The table below lists the formation energy, density and mean nearest-neighbour distance of 12 crystals that contain nitrogen, calculated with r2SCAN+D3(BJ)-ATM in the unnamed code.

```
crystal            formation energy (eV/atom)  density (g/cm³)  mean nearest-neighbour distance (Å)
ZnSiN2 (P-6m2)                         0.3180            4.417                                1.801
TeH4C9N2 (C2/m)                        0.1332            2.524                                1.272
HC4NCl (P-1)                           0.0642            1.843                                1.318
Ge3N4 (I-43d)                         −0.1534            5.808                                1.842
InBPN (P3m1)                          −0.2632            5.144                                1.816
NbMo3N4 (P4/mmm)                      −0.3955            8.891                                2.152
MgGeN2 (Pna2_1)                       −0.7776            4.453                                1.906
Al2Ga2InN5 (Imm2)                     −0.9174            5.390                                1.941
Hf3AlN (Cmcm)                         −1.0742           11.610                                2.358
Sc2AlIn2N5 (R3m)                      −1.0969            6.185                                2.210
Zr2HfAlN (Cmcm)                       −1.1050            7.820                                2.378
Zr3N4 (I-43d)                         −1.6099            4.973                                2.070
```

Crystals with a larger mean nearest-neighbour distance tend to have a lower formation energy, although the trend is not perfect. The trend does not hold everywhere. Compare Hf3AlN and Zr3N4, with a mean nearest-neighbour distance of 2.358 Å and 2.070 Å respectively. Although Hf3AlN has the larger mean nearest-neighbour distance, its formation energy of −1.0742 eV/atom is higher than the −1.6099 eV/atom found for Zr3N4. ZnSiN2 has the highest formation energy in the table, at 0.3180 eV/atom, whereas the lowest formation energy belongs to Zr3N4, at −1.6099 eV/atom. Of the crystals in the table, 4 contain aluminium. Their mean formation energy is −1.0484 eV/atom, whereas that of the rest is −0.3355 eV/atom.